**Transverse speed of sound, elastic constant C44 and elastic constant C13 for a set of crystals of three elements**

In this table, 8 crystals of three elements appear with their transverse speed of sound, elastic constant C44 and elastic constant C13. None of the numbers were measured. All were calculated with MACE-MPA-0 in MACE.

| crystal | transverse speed of sound (km/s) | C44 (GPa) | C13 (GPa) |
|---|---|---|---|
| TiAl2Cu (P4/mmm) | 4.07 | 105.1 | 99.8 |
| TaVC2 (P-3m1) | 4.06 | 169.7 | 229.9 |
| BeCuO2 (I-42d) | 3.28 | 74.9 | 126.6 |
| Fe2CoNi2 (I4mm) | 2.75 | 119.4 | 151.1 |
| LiBiO3 (R3c) | 2.64 | 53.5 | 50.0 |
| Ge2TeSe (P4/mmm) | 2.34 | 17.4 | 9.4 |
| Hf3Ge3N8 (P-6) | 1.86 | 23.0 | 71.0 |
| AlInAu6 (P4/mmm) | 0.65 | 5.6 | 105.8 |

Of all entries, TiAl2Cu has the highest transverse speed of sound (4.07 km/s) and AlInAu6 the lowest (0.65 km/s). A higher elastic constant C44 usually goes with a higher transverse speed of sound in this table, with some exceptions. Not every pair follows this. TaVC2 has a higher elastic constant C44 than TiAl2Cu, 169.7 GPa against 105.1 GPa, yet its transverse speed of sound is lower: 4.06 km/s against 4.07 km/s.